**A table of crystals of space group P-6m2 that contain chlorine: volume per atom, density and band gap**

Using r2SCAN in VASP 6.6.1, we calculated the volume per atom, density and band gap of 16 crystals of space group P-6m2 that contain chlorine, and the results are collected in the table below. The figure for mean atomic mass is no product of the calculations: the formula fixes it.

```
crystal     volume per atom (Å³)  mean atomic mass (u)  density (g/cm³)  band gap (eV)
Tl3Br2Cl                    35.6                 134.7             6.28          2.432
Cs6Se2ICl                   55.8                 111.8             3.32          2.098
Cs6S2ICl                    51.7                 102.4             3.29          2.175
Cs6IClO2                    39.1                  99.2             4.21          2.156
Sn2SbCl                     30.6                  98.7             5.36          0.000
In3Br2Cl                    34.5                  90.0             4.33          1.446
Cd2AsCl                     24.2                  83.8             5.75          0.000
Sr2ICl3                     43.2                  68.1             2.62          3.496
KSr2AsCl2                   31.8                  60.0             3.13          0.874
NaSr2AsCl2                  29.7                  57.3             3.20          0.513
Zn2PCl                      20.2                  49.3             4.04          0.000
Co4AsC2Cl                   10.8                  46.3             7.13          0.000
Fe4AsC2Cl                   11.5                  44.7             6.45          0.000
Na3BrCl2                    23.4                  36.6             2.60          4.697
Mg2PCl                      22.5                  28.8             2.12          1.683
Na2NCl                      18.5                  23.9             2.15          0.000
```

Among the 3 crystals that contain bromine, the mean band gap comes to 2.858 eV, whereas the other crystals average 1.000 eV. On the whole, crystals with a larger volume per atom also have a larger band gap, though the rule is not strict. The trend is not without exceptions. The volume per atom of Cs6Se2ICl is larger than that of Na3BrCl2, 55.8 Å³ compared with 23.4 Å³, but the band gap of Cs6Se2ICl is smaller: 2.098 eV against 4.697 eV.